We start from a table of 17 crystals that contain vanadium. The columns give the formation energy, volume per atom and net spin moment per atom, which were obtained from PBE calculations run in VASP. Note the difference in kind here: the mean atomic mass comes from the formula alone, not from the calculations.

| crystal | structure | formation energy (eV/atom) | mean atomic mass (u) | volume per atom (Å³) | net moment per atom (μB) |
|---|---|---|---|---|---|
| VF2 | fluorite | -2.202 | 29.65 | 11.58 | 1.000 |
| La2VMnO6 | R-3 | -2.779 | 47.97 | 12.42 | 0.600 |
| NbV2MoO8 | Pmmm | -2.280 | 34.89 | 10.99 | 0.327 |
| VPd4Si | Pmmn | -0.312 | 84.12 | 14.69 | 0.256 |
| Ba3V2O7 | I4/mmm | -2.702 | 52.16 | 14.03 | 0.159 |
| V2Se5 | Cmmm | -0.291 | 70.96 | 26.04 | 0.134 |
| V3Rh4Ge6 | I4/mmm | -0.143 | 76.94 | 15.59 | 0.106 |
| Ba2ZrVO6 | P4/mmm | -2.980 | 51.28 | 13.75 | 0.100 |
| V5Si3 | P6_3/mcm | -0.536 | 42.37 | 13.26 | 0.099 |
| Sc11VAs4P4 | P4/m | -1.157 | 48.45 | 19.49 | 0.092 |
| Li8VO6 | R-3 | -2.012 | 13.50 | 8.30 | 0.067 |
| V6Ni6B | Fd-3m | -0.142 | 51.43 | 11.74 | 0.000 |
| Zr9V3ReSi | P6_3/mmc | -0.192 | 84.87 | 20.02 | 0.000 |
| VMn4Si2 | P4_2nm | -0.246 | 46.69 | 12.01 | 0.000 |
| V4BAsP | P-62m | -0.602 | 45.78 | 12.74 | 0.000 |
| Lu5V2C7 | Cmmm | -0.412 | 75.77 | 13.47 | 0.000 |
| Zr3V2Ge3 | P6_3/mcm | -0.662 | 74.18 | 17.36 | 0.000 |

There is a clear tendency here: where the mean atomic mass is higher, the volume per atom is usually larger too. An exception appears with Lu5V2C7 and Sc11VAs4P4. Although Lu5V2C7 has the higher mean atomic mass (75.77 u against 48.45 u), its volume per atom of 13.47 Å³ is smaller than the 19.49 Å³ of Sc11VAs4P4. A further exception is found with VPd4Si and V2Se5. Of the two, VPd4Si has the higher mean atomic mass, 84.12 u compared with 70.96 u for V2Se5, but its volume per atom is smaller, at 14.69 Å³ against 26.04 Å³. Among the crystals, 5 contain oxygen. Their volume per atom averages 11.90 Å³, and that of the other crystals averages 15.67 Å³.